In the table, 11 crystals of space group P1 that contain chlorine appear with their lattice parameter b and band gap. Each value was calculated with PBE+D3(BJ) in VASP 6.6.1.

```
crystal     b (Å)  band gap (eV)
Zr2Br7Cl     6.63           2.78
ZrBr3Cl      6.62           2.75
ZrHfBr6Cl2   6.61           2.86
YTaBr7Cl     6.55           1.48
Zr2Br5Cl3    6.50           2.80
Zr2Br3Cl5    6.49           3.07
YTaBr5Cl3    6.49           1.36
ZrHfBr2Cl6   6.44           3.21
HfTiBr5Cl3   6.36           1.70
YTaBr2Cl6    6.36           1.59
Ti2Br3Cl5    6.27           1.98
```

In this set, the band gap ranged from 1.36 eV for YTaBr5Cl3 to 3.21 eV for ZrHfBr2Cl6. The band gap did not follow the lattice parameter b in any clear way here. For the 6 entries that contain zirconium, the mean band gap came to 2.91 eV, whereas the other entries gave 1.62 eV. With PBE+D3(BJ), calculated band gaps tend to come out smaller than the measured values.